For 11 crystals of space group Immm, the density, longitudinal speed of sound and transverse speed of sound were calculated with MACE-MPA-0 in MACE and collected in the table below.

```json
[
  {"crystal": "Zr2AlSi2", "density (g/cm³)": 5.20, "longitudinal speed of sound (km/s)": 6.913, "transverse speed of sound (km/s)": 4.05},
  {"crystal": "Ti4VCN4", "density (g/cm³)": 5.47, "longitudinal speed of sound (km/s)": 9.808, "transverse speed of sound (km/s)": 5.86},
  {"crystal": "NbCr2N3", "density (g/cm³)": 6.99, "longitudinal speed of sound (km/s)": 6.816, "transverse speed of sound (km/s)": 3.20},
  {"crystal": "Li2PtO2", "density (g/cm³)": 7.32, "longitudinal speed of sound (km/s)": 4.675, "transverse speed of sound (km/s)": 2.46},
  {"crystal": "GaIn2N3", "density (g/cm³)": 7.91, "longitudinal speed of sound (km/s)": 6.207, "transverse speed of sound (km/s)": 3.49},
  {"crystal": "PdRh2", "density (g/cm³)": 11.90, "longitudinal speed of sound (km/s)": 5.397, "transverse speed of sound (km/s)": 2.87},
  {"crystal": "Al2InFe3Co6", "density (g/cm³)": 7.81, "longitudinal speed of sound (km/s)": 6.404, "transverse speed of sound (km/s)": 3.37},
  {"crystal": "La3Si2N3O4", "density (g/cm³)": 6.62, "longitudinal speed of sound (km/s)": 6.712, "transverse speed of sound (km/s)": 3.82},
  {"crystal": "ZrIn2N3", "density (g/cm³)": 7.59, "longitudinal speed of sound (km/s)": 5.087, "transverse speed of sound (km/s)": 2.37},
  {"crystal": "MoB4", "density (g/cm³)": 5.35, "longitudinal speed of sound (km/s)": 10.180, "transverse speed of sound (km/s)": 6.28},
  {"crystal": "WB4", "density (g/cm³)": 8.73, "longitudinal speed of sound (km/s)": 7.722, "transverse speed of sound (km/s)": 4.70}
]
```

The highest longitudinal speed of sound in the table belonged to MoB4 (10.180 km/s), the lowest to Li2PtO2 (4.675 km/s). A higher transverse speed of sound tended to go with a higher longitudinal speed of sound in this table. GaIn2N3 and NbCr2N3 did not fit this. The transverse speed of sound of GaIn2N3 was higher (3.49 km/s against 3.20 km/s), but its longitudinal speed of sound, 6.207 km/s, was lower than the 6.816 km/s of NbCr2N3.